This report covers 8 films with (10-11) faces. For each of them I calculated the density of states near the Fermi level and work function with PBEsol in SIESTA, and the table gives the values. I did not relax the structures in this step. They come from an earlier relaxation with r2SCAN.

```
crystal	crystal structure	film	DOS within 0.2 eV of the Fermi level (states/eV per atom)	work function (eV)
LaAu2(10-11)	P6/mmm	13.5 Å	0.8	3.02
Ti(10-11)	hcp	19.8 Å	1.4	3.36
Ta6V7(10-11)	R-3m	12.8 Å	1.1	3.65
Mo2O3(10-11)	R-3c	9.7 Å	0.4	3.93
AlAg4(10-11)	R-3m	5.0 Å	0.3	4.30
NbB2(10-11)	P6/mmm	12.5 Å	0.3	4.32
AlGa8Ni6(10-11)	R-3	11.1 Å	0.4	4.44
Ag2Pd7(10-11)	P-31m	10.6 Å	1.5	4.78
```

As far as these results go, there is no clear link between work function and density of states near the Fermi level. I find the largest work function for Ag2Pd7(10-11), at 4.78 eV, and the smallest work function for LaAu2(10-11), at 3.02 eV.